# Calculated bulk modulus, shear modulus and effective hole mass of crystals that contain indium

The table below lists 17 crystals that contain indium with their bulk modulus, shear modulus and effective hole mass. All values were calculated with PBEsol in Quantum ESPRESSO. A calculated crystal is not always one that can be made. Some of the crystals here exist only on paper, and calculations like these cannot settle the question.

| crystal | structure | bulk modulus (GPa) | shear modulus (GPa) | hole mass (mₑ) |
|---|---|---|---|---|
| Y2InN3 | I4/mmm | 168 | 110.5 | 0.37 |
| GaInN2 | P3m1 | 155 | 70.9 | 0.14 |
| AlInP2 | P3m1 | 76 | 37.1 | 0.29 |
| ScZnInO4 | R3m | 155 | 53.2 | 1.89 |
| Al2InSbAs2 | I-4m2 | 60 | 31.4 | 0.13 |
| InBSbP | R3m | 77 | 46.5 | 0.15 |
| TaNbIn2O8 | P2 | 174 | 67.5 | 1.96 |
| YScInN3 | I4mm | 178 | 109.7 | 0.38 |
| Al2InSb2As | I-4m2 | 55 | 27.7 | 0.09 |
| In2CdSe4 | I-4 | 30 | 15.6 | 0.21 |
| GaInP2 | P3m1 | 73 | 39.3 | 0.19 |
| Y2ScInN4 | P2/m | 179 | 110.1 | 0.40 |
| MgZrInIr | F-43m | 142 | 52.6 | 0.56 |
| GaIn2N3 | Immm | 188 | 109.7 | 0.64 |
| In2IBr | Amm2 | 21 | 9.5 | 0.22 |
| Sc3InN4 | I4/mmm | 204 | 139.3 | 0.49 |
| AlInHgSe4 | I-4 | 33 | 16.4 | 0.23 |

On the whole, a higher bulk modulus goes with a larger effective hole mass in this table. Expect some exceptions. Not every pair follows this. For GaInN2 the bulk modulus is 155 GPa and the effective hole mass is 0.14 mₑ. For AlInHgSe4 they are 33 GPa and 0.23 mₑ. So the higher bulk modulus here comes with the smaller effective hole mass. Among these crystals, TaNbIn2O8 has the largest effective hole mass (1.96 mₑ) and Al2InSb2As the smallest (0.09 mₑ).